The table covers 6 crystals that contain lead. Its columns give the density and volume per atom, as calculated with LDA in CP2K.

| crystal | structure | density (g/cm³) | volume per atom (Å³) |
|---|---|---|---|
| InPb | R-3m | 9.92 | 26.9 |
| Pb2SeS | P4/nmm | 8.47 | 25.8 |
| SnPb2C | P-4m2 | 9.09 | 24.9 |
| Si3Ge6SnPb2 | P31m | 5.99 | 24.3 |
| Mg4PbS5 | I4/mmm | 4.05 | 19.1 |
| ZrTiPb2O6 | P4mm | 8.29 | 13.0 |

The density ranges from 4.05 g/cm³ for Mg4PbS5 to 9.92 g/cm³ for InPb. The table shows a tendency. The higher the density, the larger the volume per atom, in most cases. SnPb2C and Pb2SeS are an exception. SnPb2C has the higher density (9.09 g/cm³ against 8.47 g/cm³). Yet its volume per atom is smaller, at 24.9 Å³ against 25.8 Å³. To obtain the density, divide the mean atomic mass by the volume per atom. For mass in u and volume in Å³, a factor of 1.6605 converts the result to g/cm³.